## Calculated defect formation energy and maximum shift of a host atom for point defects in crystals that contain tungsten

Calculations with PET-OMat-S in UPET 0.3.1 gave the defect formation energy and maximum shift of a host atom of the 12 point defects in crystals that contain tungsten listed here.

```
crystal	crystal structure	defect	defect formation energy (eV)	max. shift of a host atom (Å)
WN	WC type	W vacancy, cell of 35 atoms	-2.21	0.158
ZrWN2	P-6m2	W vacancy, cell of 31 atoms	-1.28	0.362
TaW6Mo	R-3m	Mo-on-W antisite (next to 3 Mo, 1 Ta and 4 W), cell of 32 atoms	-0.02	0.007
Ti3WC4	R-3m	C vacancy (next to 3 Ti and 3 W), cell of 31 atoms	0.04	0.061
Ru6WMo	P-6m2	W-on-Ru antisite (site 2 of 2), cell of 24 atoms	0.52	0.084
WSi2	I4/mmm	Si vacancy, −3.6% biaxial strain in the (001) plane, cell of 26 atoms	0.94	0.114
Al5CuWMo	P4/mmm	W-on-Al antisite (next to 8 Al and 4 W), cell of 32 atoms	1.43	0.035
NbAl6W	Cmmm	Al vacancy (site 2 of 3), cell of 31 atoms	1.48	0.171
W	bcc	B interstitial, cell of 33 atoms	2.22	0.384
W2MoSe2S4	–	S vacancy (site 2 of 4), sheet, cell of 26 atoms	3.14	0.069
W3MoSi8	P2/m	W vacancy (site 2 of 2), cell of 23 atoms	3.51	0.063
TaWS4	–	W vacancy, sheet, cell of 35 atoms	5.36	0.188
```

No clear relation between maximum shift of a host atom and defect formation energy was seen in this table. Of all entries, the maximum shift of a host atom of the B interstitial in W was largest (0.384 Å), and that of the Mo-on-W antisite in TaW6Mo was smallest (0.007 Å). The 5 crystals that contain molybdenum had a mean maximum shift of a host atom of 0.052 Å, the others one of 0.205 Å.